We calculated the outward shift of the neighbours and maximum shift of a host atom of 16 antimony vacancies with PBEsol, using the unnamed code. The results are summarized in the table.

| crystal | crystal structure | defect | mean outward shift of neighbours (Å) | max. shift of a host atom (Å) |
|---|---|---|---|---|
| Al3In3Sb5As | Pmm2 | Sb vacancy (site 1 of 5), cell of 23 atoms | -0.28 | 0.89 |
| Sr3Zn4Sb4 | Immm | Sb vacancy (6-fold site), cell of 32 atoms | -0.66 | 1.85 |
| GaInSb2 | C2 | Sb vacancy (next to 2 Ga and 2 In), cell of 35 atoms | -0.35 | 1.17 |
| Al3Sb2P | Imm2 | Sb vacancy, cell of 29 atoms | -0.29 | 0.69 |
| InAu3BiSb | P2_1/m | Sb vacancy, cell of 23 atoms | -0.04 | 1.09 |
| Ga3In2Sb5 | R3m | Sb vacancy (site 1 of 5), cell of 29 atoms | -0.58 | 0.80 |
| FeSbO4 | Cmmm | Sb vacancy, cell of 23 atoms | 0.21 | 0.25 |
| Sr2GaSbO6 | I4/m | Sb vacancy, cell of 39 atoms | 0.10 | 0.21 |
| Ta2AgSb3 | P-4m2 | Sb vacancy (8-fold site), cell of 23 atoms | -0.14 | 0.36 |
| NiSb2O4 | P4_2/mbc | Sb vacancy, cell of 27 atoms | 0.10 | 0.65 |
| Al3GaSbN3 | – | Sb vacancy, sheet, cell of 31 atoms | 0.04 | 0.30 |
| Ti3W3Sb2 | R32 | Sb vacancy, cell of 31 atoms | -0.06 | 0.23 |
| AlGa2InSb4 | Pmm2 | Sb vacancy (next to 2 Ga and 2 In), −1.6% biaxial strain in the (001) plane, cell of 31 atoms | -0.22 | 0.75 |
| AlGa2InBiSbAs2 | Pm | Sb vacancy, cell of 31 atoms | -0.25 | 1.43 |
| Al2Ga5Sb7 | Imm2 | Sb vacancy (site 4 of 4), cell of 27 atoms | -0.42 | 1.24 |
| ThSb2 | Cmme | Sb vacancy (5-fold site), +1.5% biaxial strain in the (110) plane, cell of 23 atoms | 0.08 | 0.11 |

At 0.21 Å, the outward shift of the neighbours of the Sb vacancy in FeSbO4 is the largest in the set. At the other end is the Sb vacancy in Sr3Zn4Sb4, with -0.66 Å. Crystals with a larger maximum shift of a host atom tend to have a smaller outward shift of the neighbours.

Compare the Sb vacancy in AlGa2InBiSbAs2 with the Sb vacancy in Ga3In2Sb5: the maximum shift of a host atom is 1.43 Å for the Sb vacancy in AlGa2InBiSbAs2 and 0.80 Å for the Sb vacancy in Ga3In2Sb5, so the Sb vacancy in AlGa2InBiSbAs2 has the larger maximum shift of a host atom. Its outward shift of the neighbours, however, is larger, -0.25 Å against -0.58 Å. On average, the outward shift of the neighbours is 0.14 Å for the 3 crystals that contain oxygen, and -0.24 Å for the rest.